# Sheets that contain selenium, calculated energy above the bulk and minimum direct gap

The table lists the energy above the bulk and minimum direct gap of 10 sheets that contain selenium, as calculated with PBE+D3(BJ) in VASP.

| crystal | form | energy above the bulk (J/m²) | minimum direct gap (eV) |
|---|---|---|---|
| Pt4Se7S | single layer | 0.63 | 1.5 |
| WMoSe3S | 4 layers | 0.60 | 0.7 |
| W4Se7S | single layer | 0.57 | 1.6 |
| WMo2Se4S2 | single layer | 0.55 | 1.6 |
| GeAsSe | 3 layers | 0.38 | 1.7 |
| Sn3Se5S | 2 layers | 0.36 | 0.9 |
| In2Se2S | single layer | 0.32 | 1.0 |
| GaIn5Se5S | 2 layers | 0.31 | 1.2 |
| Ga2In2Se3S | 2 layers | 0.30 | 1.3 |
| Ga6SeS5 | single layer | 0.29 | 2.4 |

Between minimum direct gap and energy above the bulk, no clear connection can be made out for these crystals. Among the listed crystals, the minimum direct gap is largest for Ga6SeS5, at 2.4 eV, and smallest for WMoSe3S, at 0.7 eV.